The table below gives the Young's modulus and elastic constant C44 of 9 crystals of three elements, calculated with SevenNet-0 in SevenNet.

| crystal | structure | Young's modulus (GPa) | C44 (GPa) |
|---|---|---|---|
| LiAgO | P-42m | 10.9 | 4 |
| Al4CuIr | I422 | 31.8 | 8 |
| Zr2TiC | P6_3/mmc | 80.5 | 16 |
| GaCo3Cu4 | P3m1 | 95.0 | 27 |
| HfCdN2 | P3m1 | 130.8 | 27 |
| In6AsP5 | P-4m2 | 71.9 | 29 |
| Ba4SrO5 | I4/mmm | 82.8 | 32 |
| TaAlCo2 | P4/mmm | 103.7 | 40 |
| Mg2Ni3N | R-3m | 151.1 | 41 |

The Young's modulus ranges from 10.9 GPa for LiAgO to 151.1 GPa for Mg2Ni3N. On the whole, the Young's modulus and the elastic constant C44 rise together: a higher Young's modulus mostly goes with a higher elastic constant C44. Compare HfCdN2 with Ba4SrO5: the Young's modulus is 130.8 GPa for HfCdN2 and 82.8 GPa for Ba4SrO5, so HfCdN2 has the higher Young's modulus. Its elastic constant C44, however, is lower, 27 GPa against 32 GPa.